Listed are 14 crystals that contain iron with their volume per atom, density of states near the Fermi level and net spin moment per atom, as calculated with PBE in VASP 6.6.1. Volumes obtained with PBE are usually slightly larger than measured ones, which makes the densities slightly too low.

| crystal | structure | volume per atom (Å³) | DOS within 0.2 eV of the Fermi level (states/eV per atom) | net moment per atom (μB) |
|---|---|---|---|---|
| FeGe | zinc blende | 19.92 | 1.83 | 0.931 |
| Mn2CdFe4Pb | R-3m | 14.42 | 1.21 | 1.848 |
| Fe2TeS | P-6m2 | 16.70 | 1.10 | 1.126 |
| Fe2Co7Pd | P3m1 | 11.57 | 1.06 | 1.662 |
| FeCo2Ni | Cmmm | 11.09 | 0.95 | 1.623 |
| MnFeCo2Ni4 | P-4m2 | 11.24 | 0.94 | 1.444 |
| VFeRu2 | Heusler | 13.37 | 0.86 | 1.098 |
| Fe3N | P6_322 | 10.11 | 0.79 | 1.533 |
| Lu2Al3Fe | R-3m | 18.36 | 0.78 | 0.318 |
| FeB | Cmcm | 8.02 | 0.77 | 0.693 |
| FeCo2Te4 | C2/m | 19.84 | 0.68 | 0.198 |
| Fe3SiSn | R3m | 14.40 | 0.67 | 1.095 |
| Li2FeOsN6 | R-3 | 9.64 | 0.58 | 0.003 |
| FeCo2S4 | C2/m | 14.01 | 0.42 | 0.264 |

Density of states near the Fermi level and net spin moment per atom tend to rise together, a higher density of states near the Fermi level mostly going with a larger net spin moment per atom. FeGe departs from this: its density of states near the Fermi level is higher than that of Fe3N (1.83 states/eV per atom against 0.79 states/eV per atom), yet its net spin moment per atom is smaller (0.931 μB against 1.533 μB). The density of states near the Fermi level of FeCo2Te4 (0.68 states/eV per atom) is close to that of Fe3SiSn (0.67 states/eV per atom), while the net spin moment per atom is 0.198 μB and 1.095 μB respectively. The net spin moment per atom ranges from 0.003 μB for Li2FeOsN6 to 1.848 μB for Mn2CdFe4Pb.